The density of states at the Fermi level and formation energy of 13 crystals of three elements were computed with rVV10. The unnamed code was used for all runs, and the table shows the results.

| crystal | structure | DOS at the Fermi level (states/eV per atom) | formation energy (eV/atom) |
|---|---|---|---|
| ReMoTe4 | P-6m2 | 0.654 | 0.050 |
| TiGeSe4 | P2/m | 0.348 | -0.558 |
| ReMoS4 | P-6m2 | 0.891 | -0.656 |
| TaMoTe4 | P-6m2 | 0.656 | -0.202 |
| CrBN2 | P-6m2 | 0.481 | 0.057 |
| VBN2 | P-6m2 | 0.513 | 0.027 |
| TiSnSe4 | P2/m | 0.323 | -0.640 |
| MnFeCl4 | C2/m | 0.837 | -1.045 |
| CoBN2 | P-6m2 | 0.388 | 0.118 |
| CuSnO2 | Cm | 0.268 | -0.930 |
| NiBN2 | P-6m2 | 0.404 | 0.272 |
| NbMoTe4 | P-6m2 | 0.647 | -0.268 |
| Mo3Se2S4 | P-3m1 | 0.459 | -0.597 |

The density of states at the Fermi level does not follow the formation energy in any clear way here.